Using VASP with PBE, the surface energy, electron affinity, ionisation energy and band gap were calculated for 19 films with (11-20) faces. The table shows the results.

| crystal | crystal structure | film | surface energy (J/m²) | electron affinity (eV) | ionisation energy (eV) | band gap (eV) |
|---|---|---|---|---|---|---|
| ScGaN2(11-20) | P3m1 | 6.7 Å | 1.314 | 2.58 | 4.496 | 1.91 |
| SnPbO2(11-20) | R3m | 7.6 Å | -0.152 | 3.22 | 4.614 | 1.39 |
| Pb5TeS4(11-20) | R-3m | 8.6 Å | 0.222 | 3.37 | 4.677 | 1.31 |
| Al4AsP3(11-20) | R3m | 3.9 Å | 0.656 | 3.74 | 5.931 | 2.19 |
| Mg2ZnHgTe4(11-20) | R3m | 9.1 Å | 0.214 | 3.87 | 5.426 | 1.55 |
| Zn3CdS4(11-20) | P3m1 | 9.8 Å | 0.321 | 3.94 | 6.109 | 2.17 |
| MgZn3O4(11-20) | P3m1 | 4.9 Å | 1.030 | 3.98 | 5.839 | 1.86 |
| Al2Ga2PN3(11-20) | P3m1 | 5.0 Å | 1.053 | 4.01 | 5.188 | 1.18 |
| Al3GaSb3As(11-20) | R3m | 8.6 Å | 0.498 | 4.04 | 4.871 | 0.83 |
| Al3Ga2SbAs4(11-20) | R3m | 8.2 Å | 0.562 | 4.07 | 5.044 | 0.98 |
| Mg2ZnCdO4(11-20) | R3m | 4.7 Å | 1.333 | 4.09 | 5.270 | 1.18 |
| In3As2P(11-20) | P3m1 | 8.6 Å | 0.464 | 4.09 | 5.011 | 0.92 |
| ZnCd2S3(11-20) | P3m1 | 8.1 Å | 0.307 | 4.18 | 6.032 | 1.85 |
| Ge4SnC(11-20) | P3m1 | 3.9 Å | 0.286 | 4.22 | 4.497 | 0.28 |
| HgSnCO(11-20) | R3m | 3.6 Å | 0.486 | 4.52 | 5.242 | 0.73 |
| In2PN(11-20) | P3m1 | 5.8 Å | 0.533 | 4.62 | 5.164 | 0.55 |
| ZnHg4S5(11-20) | R3m | 6.2 Å | 0.202 | 4.63 | 5.716 | 1.09 |
| ZnHgO2(11-20) | P3m1 | 6.8 Å | 0.311 | 5.00 | 6.174 | 1.18 |
| Ga2S3(11-20) | R-3c | 9.3 Å | 0.296 | 5.62 | 6.319 | 0.70 |

A larger band gap mostly goes with a smaller electron affinity in this table. The tendency does not hold for ZnCd2S3(11-20) and Al2Ga2PN3(11-20): ZnCd2S3(11-20) has the larger band gap, 1.85 eV against 1.18 eV, but a larger electron affinity, 4.18 eV against 4.01 eV. The band gap ranges from 0.28 eV for Ge4SnC(11-20) to 2.19 eV for Al4AsP3(11-20).